Table of density, refractive index, transverse speed of sound and shear modulus for crystals that contain sodium

Calculations with PBEsol, carried out in Quantum ESPRESSO 7.5, gave the density, refractive index, transverse speed of sound and shear modulus of 10 crystals that contain sodium shown in the table.

\begin{tabular}{lrrrrr}
\hline
crystal & structure & density (g/cm³) & long-wavelength refractive index & transverse speed of sound (km/s) & shear modulus (GPa) \\
\hline
Cs2NaInF6 & Fm-3m & 4.9 & 1.54 & 2.036 & 20.43 \\
BaNaF3 & cubic perovskite & 4.8 & 1.58 & 2.585 & 32.39 \\
NaLiTe & P4/nmm & 3.6 & 2.30 & 2.047 & 14.94 \\
Na3CaYTe4 & P-43m & 3.5 & 2.23 & 1.318 & 6.06 \\
Na4HI3 & Pm-3m & 3.2 & 1.86 & 1.718 & 9.54 \\
Na4Br3Cl & Pm-3m & 3.0 & 1.69 & 2.049 & 12.71 \\
Na2Se & antifluorite & 2.7 & 2.00 & 2.391 & 15.23 \\
NaLi3Cl4 & Pm-3m & 2.1 & 1.70 & 3.090 & 20.48 \\
Na8SeS3 & Pm-3m & 2.1 & 1.92 & 2.884 & 17.43 \\
Na4H3Cl & Pm-3m & 1.6 & 1.74 & 3.319 & 17.29 \\
\hline
\end{tabular}

With 4.9 g/cm³, Cs2NaInF6 showed the highest density of all entries. At the other end, the density of Na4H3Cl was 1.6 g/cm³. On the whole, the density and the transverse speed of sound moved in opposite directions: crystals whose density was higher mostly had a lower transverse speed of sound. The trend was broken by BaNaF3 and Na4HI3: although the density was higher for BaNaF3 (4.8 g/cm³) than for Na4HI3 (3.2 g/cm³), the transverse speed of sound of BaNaF3 was higher, at 2.585 km/s against 1.718 km/s. For the 3 crystals that contain chlorine, the density averaged 2.2 g/cm³. The other crystals averaged 3.5 g/cm³.